Each of the 9 films with (100) faces in this table has its maximum atomic spin moment, work function and density of states near the Fermi level given, calculated with LDA in SIESTA 5.4.2. The crystal structures were relaxed beforehand with PBEsol, a different method from the one used here.

```json
[
  {"crystal": "VO2(100)", "crystal structure": "P4_2/mnm", "film": "4.5 Å", "max. spin moment of an atom (μB)": 0.995, "work function (eV)": 5.552, "DOS within 0.2 eV of the Fermi level (states/eV per atom)": 0.4},
  {"crystal": "Co4Pd2Ir(100)", "crystal structure": "–", "film": "10 Å, Ir at the surface", "max. spin moment of an atom (μB)": 1.801, "work function (eV)": 5.080, "DOS within 0.2 eV of the Fermi level (states/eV per atom)": 1.2},
  {"crystal": "Fe3Co(100)", "crystal structure": "Pmma", "film": "4.0 Å", "max. spin moment of an atom (μB)": 2.762, "work function (eV)": 4.780, "DOS within 0.2 eV of the Fermi level (states/eV per atom)": 1.1},
  {"crystal": "Ni5Pd2(100)", "crystal structure": "C2/m", "film": "12.0 Å", "max. spin moment of an atom (μB)": 0.848, "work function (eV)": 4.751, "DOS within 0.2 eV of the Fermi level (states/eV per atom)": 1.7},
  {"crystal": "Co2Sb(100)", "crystal structure": "P4/nmm", "film": "7.4 Å", "max. spin moment of an atom (μB)": 1.513, "work function (eV)": 4.563, "DOS within 0.2 eV of the Fermi level (states/eV per atom)": 1.4},
  {"crystal": "CaMnFeAs2(100)", "crystal structure": "I-4m2", "film": "3.8 Å", "max. spin moment of an atom (μB)": 3.106, "work function (eV)": 4.454, "DOS within 0.2 eV of the Fermi level (states/eV per atom)": 0.7},
  {"crystal": "Mn2Ga5(100)", "crystal structure": "P4/mbm", "film": "8.7 Å", "max. spin moment of an atom (μB)": 2.745, "work function (eV)": 4.293, "DOS within 0.2 eV of the Fermi level (states/eV per atom)": 0.5},
  {"crystal": "Fe2Co(100)", "crystal structure": "Fmmm", "film": "4.2 Å", "max. spin moment of an atom (μB)": 2.994, "work function (eV)": 3.818, "DOS within 0.2 eV of the Fermi level (states/eV per atom)": 1.5},
  {"crystal": "CaMnZn2(100)", "crystal structure": "P4/nmm", "film": "8.1 Å", "max. spin moment of an atom (μB)": 0.001, "work function (eV)": 1.880, "DOS within 0.2 eV of the Fermi level (states/eV per atom)": 0.8}
]
```

The work function ranges from 1.880 eV for CaMnZn2(100) up to 5.552 eV for VO2(100). Between the density of states near the Fermi level and the work function there is no clear pattern here. If we group by whether the crystals contain manganese, the 3 that do average 3.542 eV in work function, and the others 4.757 eV.